Crystals that contain silver: density of states near the Fermi level and Fermi velocity

Calculations with PBE in Elk gave the density of states near the Fermi level and Fermi velocity of 10 crystals that contain silver, which are collected in the table. The mean atomic mass requires no calculation of the kind described here. It is fixed by the formula.

```
crystal	structure	mean atomic mass (u)	DOS within 0.2 eV of the Fermi level (states/eV per atom)	mean Fermi velocity (×10⁵ m/s)
AgW	CsCl type	146	1.277	3.734
AgTe	zinc blende	118	0.894	5.436
AgSn	CsCl type	113	0.371	11.626
InAg	CsCl type	111	0.405	11.818
InAg3	Cu3Au type	110	0.309	11.801
AgSe	zinc blende	93	0.942	4.789
ZnAg	CsCl type	87	0.251	13.998
AgS	zinc blende	70	0.944	4.571
Zn2AlAg	F-43m	66	0.386	12.335
LiMg2Ag	Heusler	41	0.344	10.362
```

In general, the density of states near the Fermi level is lower where the Fermi velocity is higher. One departure from this concerns InAg and LiMg2Ag. Although the Fermi velocity of InAg is higher, at 11.818 ×10⁵ m/s against 10.362 ×10⁵ m/s, its density of states near the Fermi level is higher, at 0.405 states/eV per atom against 0.344 states/eV per atom. A further exception concerns Zn2AlAg and InAg3. Zn2AlAg has the higher Fermi velocity of the two (12.335 ×10⁵ m/s against 11.801 ×10⁵ m/s), yet its density of states near the Fermi level is higher than that of InAg3 (0.386 states/eV per atom against 0.309 states/eV per atom). The density of states near the Fermi level drops at each step of the series AgS 0.944 states/eV per atom, AgSe 0.942 states/eV per atom, AgTe 0.894 states/eV per atom, in which one element descends its group. The density of states near the Fermi level ranges from 0.251 states/eV per atom for ZnAg to 1.277 states/eV per atom for AgW.